## Effective hole mass and band gap across crystals that contain cadmium

What follows are the calculated effective hole mass and band gap of 9 crystals that contain cadmium. The method was PBEsol, and the program was Quantum ESPRESSO. The calculations did not produce the mean atomic mass. It follows from the formula of each crystal.

| crystal | structure | hole mass (mₑ) | band gap (eV) | mean atomic mass (u) |
|---|---|---|---|---|
| Zn6CdO7 | Imm2 | 0.2 | 0.358 | 44.05 |
| Zn8Cd2TeSeS8 | Pm | 0.3 | 0.556 | 60.55 |
| CdPb2Se3 | P-3m1 | 0.3 | 0.335 | 127.29 |
| Cd2Pb3Te2S3 | R3m | 0.5 | 0.461 | 119.78 |
| Mg3CdH8 | Cmmm | 0.8 | 2.089 | 16.12 |
| CdPbSe2 | P6_3mc | 0.9 | 0.971 | 119.39 |
| ScIn3Cd2O8 | R-3m | 1.3 | 1.395 | 53.02 |
| ZnAl4CdO8 | Amm2 | 1.9 | 2.918 | 29.55 |
| ScCd2CuS4 | I-42m | 1.9 | 1.348 | 57.70 |

The 3 crystals that contain selenium have a mean effective hole mass of 0.5 mₑ. The others average 1.1 mₑ. Look down the table, and a pattern appears. A larger band gap generally goes with a larger effective hole mass. Compare Mg3CdH8 with ScCd2CuS4. The band gap is 2.089 eV for Mg3CdH8 and 1.348 eV for ScCd2CuS4. The effective hole mass is 0.8 mₑ for Mg3CdH8 and 1.9 mₑ for ScCd2CuS4. So Mg3CdH8 has the larger band gap but the smaller effective hole mass.